Band gap and mean nearest-neighbour distance across a set of crystals of space group C2/m that contain nitrogen

The workflow computed band gap and mean nearest-neighbour distance for 10 crystals of space group C2/m that contain nitrogen. It used r2SCAN+rVV10 as the method and VASP 6.6.1 as the program. The results are collected in the following table. The column for mean atomic mass does not come from the calculations. It is derived from the formula of each crystal.

```
crystal,band gap (eV),mean atomic mass (u),mean nearest-neighbour distance (Å)
ZrHf5N6,0.0,88.98,2.24
TaMo3N2,0.0,82.80,2.11
AlBN2,3.5,16.45,1.53
WMo3N2,0.0,83.28,2.11
AlB2N3,3.4,15.10,1.49
GaBN2,2.8,27.14,1.54
ZrTi5N6,0.0,34.55,2.12
NiH12N6O4,1.7,9.51,1.13
B2PN,0.8,16.65,1.56
ZrMo5N6,0.0,54.58,2.13
```

GaBN2 and B2PN stand close together in mean nearest-neighbour distance, at 1.54 Å and 1.56 Å. In band gap they are clearly apart, at 2.8 eV and 0.8 eV. Sorting by mean nearest-neighbour distance gives a rough picture of the band gap. Crystals with a larger mean nearest-neighbour distance mostly have a smaller band gap. AlBN2 and NiH12N6O4 are an example of an exception. Although the mean nearest-neighbour distance of AlBN2 is larger, at 1.53 Å against 1.13 Å, its band gap is larger, at 3.5 eV against 1.7 eV. Averaged over the 4 crystals that contain boron, the band gap is 2.6 eV. Averaged over the others, it is 0.3 eV.